# Values of formation energy and Debye temperature across crystals that contain palladium

Below are calculated formation energy and Debye temperature for 7 crystals that contain palladium. The method throughout is MACE-MPA-0, and the code is MACE.

\begin{tabular}{lrr}
\hline
crystal & formation energy (eV/atom) & elastic Debye temperature (K) \\
\hline
K2Pd3Te4 (Fddd) & -0.6316 & 95.71 \\
NiPdIr2Si4 (Pm) & -0.5947 & 383.91 \\
CoPd2PtSi4 (Pm) & -0.5876 & 390.96 \\
PdSi (P2\_13) & -0.3968 & 239.48 \\
FePdPt2 (P4/mmm) & -0.1818 & 331.80 \\
Ni7Pd (Fm-3m) & 0.0353 & 463.18 \\
Co5NiPd (Cm) & 0.0535 & 470.59 \\
\hline
\end{tabular}

Where the formation energy is higher, the Debye temperature is usually higher too. An exception to watch for is PdSi. Its formation energy of −0.3968 eV/atom is above the −0.5947 eV/atom of NiPdIr2Si4, and still its Debye temperature (239.48 K) is lower than that of NiPdIr2Si4 (383.91 K). We see the same kind of break with FePdPt2 and CoPd2PtSi4 too. For formation energy, FePdPt2 has −0.1818 eV/atom and CoPd2PtSi4 has −0.5876 eV/atom, so the formation energy of FePdPt2 is higher. For Debye temperature, however, FePdPt2 has 331.80 K and CoPd2PtSi4 has 390.96 K, which means the Debye temperature of FePdPt2 is lower.